The table below lists volume per atom, formation energy and density of states near the Fermi level for 13 crystals of space group Amm2. These are calculated values, obtained with PBE using Quantum ESPRESSO.

```
crystal      volume per atom (Å³)  formation energy (eV/atom)  DOS within 0.2 eV of the Fermi level (states/eV per atom)
RuMoSi2Ge2                  14.36                      -0.155                                                        0.6
Ti3Nb                       17.56                       0.049                                                        1.6
Zr3Ru2WSi3                  16.28                      -0.830                                                        0.4
Ta2Nb3P5                    15.98                      -1.000                                                        0.2
TiTaSi4                     14.67                      -0.419                                                        0.5
Au2PbAsP                    23.44                      -0.068                                                        0.4
Ti3Pd2PtGe3                 15.90                      -0.707                                                        0.5
Au2PbBiP                    28.86                       0.118                                                        0.4
Au2PbSbP                    26.61                       0.015                                                        0.4
ZrTiSi4                     15.58                      -0.606                                                        0.2
Ti2TaCo3Ge3                 13.89                      -0.498                                                        0.8
Ga3InAsN3                   15.44                      -0.126                                                        0.1
NiPdGe                      13.89                      -0.388                                                        0.3
```

Comparing the formation energy with the density of states near the Fermi level across the table, no obvious trend shows up.